Listed here are 9 crystals of space group R3m with their density and volume per atom, calculated at the PBEsol level using VASP.

```
crystal,density (g/cm³),volume per atom (Å³)
V2Co9W,10.594,10.66
Ta4Nb3C7,11.734,10.98
FePO3,3.571,12.54
NaScNCl,3.087,15.79
AlGa6As4N3,5.319,17.55
AlGa4As3N2,5.257,17.65
Si8PbC,3.784,19.48
Ge4SnTe2Se3,6.125,24.44
Ga3In4Sb7,5.629,32.05
```

In this table, the volume per atom and the density show no clear relation to each other. In a crystal, density follows from two quantities: the mean atomic mass and the volume per atom, the first divided by the second. With u and Å³ as units, multiplication by 1.6605 converts this to g/cm³. At 32.05 Å³, the volume per atom of Ga3In4Sb7 is the largest in the set. The smallest volume per atom belongs to V2Co9W, with 10.66 Å³. The mean volume per atom is 22.42 Å³ for the 3 crystals that contain gallium and 15.65 Å³ for the others.